### Films with (110) faces: calculated work function and density of states near the Fermi level

This screening covered 9 films with (110) faces. Their work function and density of states near the Fermi level were computed with PBEsol in SIESTA and are collected in the table. The structures were not relaxed with the method used for these calculations. They come from an earlier relaxation with PBE.

```
crystal       crystal structure    film  work function (eV)  DOS within 0.2 eV of the Fermi level (states/eV per atom)
Nb(110)                     bcc  14.0 Å                 4.2                                                        1.4
AlRh(110)             CsCl type  17.0 Å                 4.8                                                        0.3
MgPtSb(110)        half-Heusler   4.5 Å                 4.0                                                        0.6
TiRe2Mo(110)            Heusler   8.8 Å                 4.4                                                        0.9
NbAlCo2(110)             P4/mmm   4.0 Å                 4.0                                                        1.0
AgAu(110)                P4/mmm  10.3 Å                 4.5                                                        0.3
Al2NiCu(110)             P4/mmm   4.1 Å                 4.5                                                        0.4
NiPdSi(110)        half-Heusler   5.9 Å                 4.7                                                        0.3
Ni2SiGe(110)               Pmm2   6.9 Å                 4.7                                                        0.4
```

- Among the crystals that contain nickel, 3 in number, the mean work function is 4.6 eV, against 4.3 eV among the others.
- On the whole, the higher the density of states near the Fermi level, the smaller the work function.
- Compare Ni2SiGe(110) and AgAu(110). The density of states near the Fermi level of Ni2SiGe(110) (0.4 states/eV per atom) is higher than that of AgAu(110) (0.3 states/eV per atom), but the work function of Ni2SiGe(110) (4.7 eV) is larger than that of AgAu(110) (4.5 eV).